# Formation energy, Young's modulus, transverse speed of sound and maximum zone-centre phonon frequency without LO shift of crystals that contain titanium from calculation

Here I collect 17 crystals that contain titanium and give their formation energy, Young's modulus, transverse speed of sound and maximum zone-centre phonon frequency without LO shift, each calculated with PET-OMat-S using UPET.

| crystal | structure | formation energy (eV/atom) | Young's modulus (GPa) | transverse speed of sound (km/s) | max. phonon at Γ, no LO shift (cm⁻¹) |
|---|---|---|---|---|---|
| ZrHfTiN3 | P3m1 | −1.782 | 359.55 | 4.0 | 541.02 |
| Hf2TiNbN4 | Pmmm | −1.587 | 339.04 | 3.5 | 553.30 |
| ZrTi2NbN4 | P4/mmm | −1.536 | 357.00 | 4.6 | 590.22 |
| ZrTiVN3 | P3m1 | −1.485 | 323.94 | 4.5 | 562.01 |
| Ti2Ta3C5 | C2/m | −0.798 | 452.86 | 4.1 | 661.83 |
| HfTiSi | P-62m | −0.724 | 189.26 | 3.0 | 432.56 |
| TiPtRuSi2 | I-4m2 | −0.626 | 171.48 | 2.7 | 566.02 |
| TiTaIrMo | F-43m | −0.575 | 276.85 | 2.8 | 242.34 |
| Ti3Co4Pt | R-3m | −0.457 | 151.98 | 2.5 | 309.78 |
| TiNb2Al9 | C2/m | −0.410 | 212.30 | 4.6 | 374.68 |
| TiNbAl6 | C2/m | −0.408 | 205.64 | 4.7 | 342.41 |
| TiAl6Ni | C2/m | −0.283 | 127.80 | 3.6 | 351.79 |
| Ti2Si3C5 | P3m1 | −0.166 | 232.26 | 5.1 | 819.71 |
| Ti3NiSi8 | Pm-3m | −0.127 | 79.76 | 2.8 | 395.38 |
| TiVMnCu | P4mm | −0.122 | 123.85 | 2.6 | 316.50 |
| TiCr2Mo | Heusler | −0.009 | 148.64 | 2.7 | 295.14 |
| TiMnZnPb | Pmm2 | 0.159 | 68.73 | 1.7 | 207.46 |

On the whole, the Young's modulus is lower where the formation energy is higher, though not in every case. Compare Ti2Si3C5 with TiPtRuSi2. Although Ti2Si3C5 has the higher formation energy, −0.166 eV/atom against −0.626 eV/atom, its Young's modulus of 232.26 GPa is higher than that of TiPtRuSi2, 171.48 GPa. Of the crystals in the table, 4 contain nitrogen. Their mean Young's modulus is 344.88 GPa, while the others average 187.80 GPa. The highest Young's modulus in the table belongs to Ti2Ta3C5, at 452.86 GPa, and the lowest to TiMnZnPb, at 68.73 GPa.